## Crystals that contain vanadium and their calculated density of states near the Fermi level, electron mean free path at 300 K and basal-plane phonon-limited resistivity at 300 K

This table gives the density of states near the Fermi level, electron mean free path at 300 K and basal-plane phonon-limited resistivity at 300 K of 10 crystals that contain vanadium as calculated with r2SCAN in the unnamed code.

| crystal | DOS within 0.2 eV of the Fermi level (states/eV per atom) | electron mean free path at 300 K (nm) | basal-plane phonon-limited resistivity at 300 K (μΩ cm) |
|---|---|---|---|
| TaVC2 (P-3m1) | 0.51 | 4 | 43.0 |
| NbVCO (P3m1) | 0.31 | 7 | 21.7 |
| Ta2V2CN (P3m1) | 0.43 | 6 | 26.1 |
| V3Pd2 (I4/mmm) | 0.87 | 6 | 18.1 |
| HfVB2 (P4/mmm) | 0.36 | 10 | 9.8 |
| VSiGe (I4mm) | 0.40 | 10 | 11.9 |
| ZrTaVN3 (P-6) | 0.35 | 4 | 62.0 |
| V2Pd (P4/nmm) | 0.86 | 5 | 19.4 |
| V3Mo2 (R-3m) | 0.81 | 6 | 14.1 |
| NbVMo2 (P4/mmm) | 0.66 | 13 | 5.4 |

As a rule, where the basal-plane phonon-limited resistivity at 300 K is higher, the electron mean free path at 300 K is shorter. Compare NbVCO with V3Pd2: although NbVCO has the higher basal-plane phonon-limited resistivity at 300 K, 21.7 μΩ cm as opposed to 18.1 μΩ cm, its electron mean free path at 300 K (7 nm) is longer than that of V3Pd2 (6 nm). If only the 3 crystals that contain tantalum are taken, the mean electron mean free path at 300 K is 5 nm. For the crystals that remain it is 8 nm.